**Crystals of space group Pmma: Sommerfeld coefficient, maximum instantaneous d-shell moment and quasiparticle mass enhancement**

For 11 crystals of space group Pmma, the Sommerfeld coefficient, maximum instantaneous d-shell moment and quasiparticle mass enhancement were calculated with PBEsol+DMFT, using w2dynamics 1.1.5 on the bands of Quantum ESPRESSO 7.5. The results are gathered in the table below. These calculations start from structures that had been relaxed with r2SCAN, not with the method used for the values themselves. The DMFT results are for the paramagnetic state at 600 K. The mean atomic mass in the table is not a result of the calculations. It follows directly from the formula.

| crystal | Sommerfeld coefficient γ (mJ/(K²·mol of atoms)) | max. instantaneous moment of a d shell (μB) | mass enhancement | mean atomic mass (u) |
|---|---|---|---|---|
| NbNi | 3.5 | 1.8 | 1.3 | 75.80 |
| TiPd | 3.5 | 1.7 | 1.3 | 77.14 |
| TaNbN2 | 0.5 | 1.6 | 1.0 | 75.47 |
| VWB4 | 1.3 | 1.8 | 1.2 | 46.34 |
| ScTi | 3.7 | 1.7 | 1.2 | 46.41 |
| VPt | 3.3 | 2.0 | 1.5 | 123.01 |
| TaMoN2 | 1.2 | 1.7 | 1.1 | 76.23 |
| TiNbCo4 | 6.2 | 1.8 | 1.5 | 62.75 |
| YInCo2 | 14.1 | 1.6 | 2.4 | 80.40 |
| TaVB4 | 1.3 | 1.8 | 1.2 | 45.86 |
| VCrB4 | 4.2 | 2.1 | 2.3 | 24.36 |

Crystals with a larger quasiparticle mass enhancement tend to have a larger Sommerfeld coefficient as well. VPt and ScTi are one example that goes against this tendency. VPt has the larger quasiparticle mass enhancement (1.5 against 1.2), but its Sommerfeld coefficient is smaller: 3.3 mJ/(K²·mol of atoms) against 3.7 mJ/(K²·mol of atoms).

The quasiparticle mass enhancement of YInCo2, 2.4, is the largest in the table, while that of TaNbN2, 1.0, is the smallest. On average, the quasiparticle mass enhancement is 1.1 for the 3 crystals that contain tantalum and 1.6 for the rest.